**Table of defect formation energy and density of states near the Fermi level for titanium vacancies in crystals that contain silicon**

All values in the following table come from PBEsol calculations in VASP and give the defect formation energy and density of states near the Fermi level of 11 titanium vacancies in crystals that contain silicon.

```
crystal,crystal structure,defect,defect formation energy (eV),DOS within 0.4 eV of the Fermi level (states/eV per atom)
Ti2PdIrSi4,Pm,"Ti vacancy (site 2 of 2), cell of 31 atoms",1.5,0.478
Ti3MoSi4,Pmmm,"Ti vacancy (site 1 of 3), −1.5% biaxial strain in the (010) plane, cell of 31 atoms",1.6,0.606
Ti3IrSi4,Pm,"Ti vacancy (site 2 of 3), cell of 31 atoms",1.6,0.515
TiPdSi2,Pmn2_1,"Ti vacancy, cell of 31 atoms",1.9,0.444
Ti2TaNbSi4,Pmmm,"Ti vacancy (next to 8 Si and 4 Ta), cell of 31 atoms",2.3,0.512
Ti2NiPdSi4,Pm,"Ti vacancy (11-fold site), cell of 31 atoms",2.4,0.433
HfTiSi3Ge,Cm,"Ti vacancy (site 2 of 2), cell of 23 atoms",2.9,0.299
ZrTiSi4,Amm2,"Ti vacancy, cell of 29 atoms",3.0,0.256
TiSiGe,F222,"Ti vacancy (next to 4 Ge and 6 Si), cell of 35 atoms",3.7,0.434
TiTaSi4,F222,"Ti vacancy, cell of 35 atoms",4.0,0.303
HfTiSi4,F222,"Ti vacancy, cell of 35 atoms",4.4,0.380
```

The Ti vacancy in HfTiSi4 shows the highest defect formation energy in this set, 4.4 eV, and the Ti vacancy in Ti2PdIrSi4 the lowest, 1.5 eV. Sorting the table by density of states near the Fermi level shows the defect formation energy mostly falling, so crystals with a higher density of states near the Fermi level usually have a lower defect formation energy. The Ti vacancy in HfTiSi4 and the Ti vacancy in ZrTiSi4 break the pattern: the Ti vacancy in HfTiSi4 has the higher density of states near the Fermi level of the two (0.380 states/eV per atom versus 0.256 states/eV per atom), and still its defect formation energy (4.4 eV) is higher than that of the Ti vacancy in ZrTiSi4 (3.0 eV). The same happens with the Ti vacancy in TiSiGe and the Ti vacancy in HfTiSi3Ge: although the density of states near the Fermi level of the Ti vacancy in TiSiGe is higher (0.434 states/eV per atom compared with 0.299 states/eV per atom), the defect formation energy of the Ti vacancy in TiSiGe is higher, at 3.7 eV against 2.9 eV for the Ti vacancy in HfTiSi3Ge. For the 3 crystals that contain palladium, the defect formation energy averages 1.9 eV, whereas the other crystals come to 2.9 eV on average. The defects are neutral, and their energies refer to atoms exchanged with the pure elements.